Volume per atom and formation energy across a set of crystals of space group Pm

For 8 crystals of space group Pm, the table gives volume per atom and formation energy as calculated with LDA in CP2K. Only the formula is needed for the mean atomic mass, so this column is not a calculated result.

| crystal | mean atomic mass (u) | volume per atom (Å³) | formation energy (eV/atom) |
|---|---|---|---|
| Si4Ge11Sn | 64 | 21.81 | 0.0416 |
| Al2GaInSb4 | 91 | 29.50 | -0.1439 |
| Bi3SbTe6 | 151 | 33.23 | -0.1702 |
| AlInSbP | 74 | 26.38 | -0.2132 |
| In3Ni4Si3 | 66 | 14.51 | -0.2176 |
| Zn3Ni4Si3 | 52 | 12.19 | -0.4031 |
| Ni4Si3Ge | 49 | 11.77 | -0.4792 |
| ZrTi2Pb3O9 | 64 | 12.74 | -2.6292 |

Bi3SbTe6 shows the largest volume per atom here (33.23 Å³), Ni4Si3Ge the smallest (11.77 Å³). In most cases, the mean atomic mass is higher where the volume per atom is larger.

Si4Ge11Sn runs against this: its volume per atom is larger than that of In3Ni4Si3 (21.81 Å³ against 14.51 Å³), yet its mean atomic mass, 64 u, is lower than the 66 u of In3Ni4Si3. A mean volume per atom of 29.70 Å³ belongs to the 3 crystals that contain antimony. For the remaining crystals it is 14.60 Å³.

Keep in mind that volumes from LDA are usually slightly too small, so the densities are slightly too high.